Listed here are 10 point defects in crystals that contain zinc together with their maximum shift of a host atom and outward shift of the neighbours, which were obtained from PET-OMat-S calculations in UPET 0.3.1.

| crystal | crystal structure | defect | max. shift of a host atom (Å) | mean outward shift of neighbours (Å) |
|---|---|---|---|---|
| Zn3CdO4 | Amm2 | Zn vacancy (site 2 of 2), cell of 31 atoms | 0.5 | 0.25 |
| ScZn | CsCl type | Zn vacancy, cell of 31 atoms | 0.0 | -0.05 |
| MgZn2O3 | P6_3mc | O vacancy (next to 4 Zn), cell of 35 atoms | 0.3 | -0.20 |
| La2ZnNiO6 | R-3 | La-on-Ni antisite, cell of 40 atoms | 0.5 | 0.28 |
| Zn2SeS | P3m1 | S vacancy, cell of 35 atoms | 0.9 | -0.19 |
| ZnAlInO4 | Imma | Zn-on-Al antisite, cell of 28 atoms | 0.2 | 0.14 |
| ZnPd3 | P6_3/mmc | Pd vacancy, cell of 23 atoms | 0.1 | -0.04 |
| MgZn4O5 | I-4 | O vacancy (next to 4 Zn), cell of 39 atoms | 0.2 | -0.19 |
| Mg5ZnO6 | C2/m | O vacancy (next to 5 Mg and 1 Zn), cell of 23 atoms | 0.5 | -0.02 |
| Zn3Cd2Se2S3 | R3m | S-on-Cd antisite (next to 4 S), cell of 30 atoms | 0.2 | -0.03 |

Among these crystals, the S vacancy in Zn2SeS has the largest maximum shift of a host atom, 0.9 Å, and the Zn vacancy in ScZn the smallest maximum shift of a host atom, 0.0 Å. Within this set, the outward shift of the neighbours does not follow the maximum shift of a host atom in any obvious way.